Using VASP with r2SCAN, minimum direct gap, ionisation energy and surface energy were computed for 12 films with (11-20) faces, and these values make up the table below.

```
crystal           crystal structure    film  minimum direct gap (eV)  ionisation energy (eV)  surface energy (J/m²)
Al2SbP(11-20)                  P3m1  14.3 Å                     1.28                    4.93                    0.5
In2AsP(11-20)                   R3m   8.4 Å                     1.38                    5.30                    0.6
Cd4TeS3(11-20)                 R-3m   3.9 Å                     1.41                    5.44                    0.4
GaP(11-20)                 wurtzite   5.7 Å                     1.73                    5.91                    0.9
MgZn4Te5(11-20)                 R3m   8.7 Å                     2.44                    5.58                    0.3
MgCdTe2(11-20)                 P3m1   9.2 Å                     2.53                    5.93                    0.3
LiSbO3(11-20)                   R-3  10.4 Å                     2.79                    7.61                    1.5
Zn2CdSeS2(11-20)               P3m1   3.9 Å                     2.86                    6.26                    0.3
ScInO3(11-20)                   R3m   6.8 Å                     3.06                    6.33                    1.1
ZnS(11-20)                      R3m   7.6 Å                     3.15                    6.41                    0.5
Al2O3(11-20)                    R3m   4.5 Å                     3.82                    6.65                    1.7
KBrO3(11-20)                    R3m  17.8 Å                     4.35                    6.65                    0.2
```

Plotted against each other, ionisation energy and surface energy would show no clear trend in this table. Reading down the column, Al2O3(11-20) has the highest surface energy, 1.7 J/m², and KBrO3(11-20) the lowest, 0.2 J/m². Averaged over the 4 crystals that contain oxygen, the surface energy comes to 1.1 J/m², compared with 0.5 J/m² for the rest. For Zn2CdSeS2(11-20) the ionisation energy is 6.26 eV, for ScInO3(11-20) it is 6.33 eV, nearly equal. Their surface energy, however, is 0.3 J/m² and 1.1 J/m² respectively.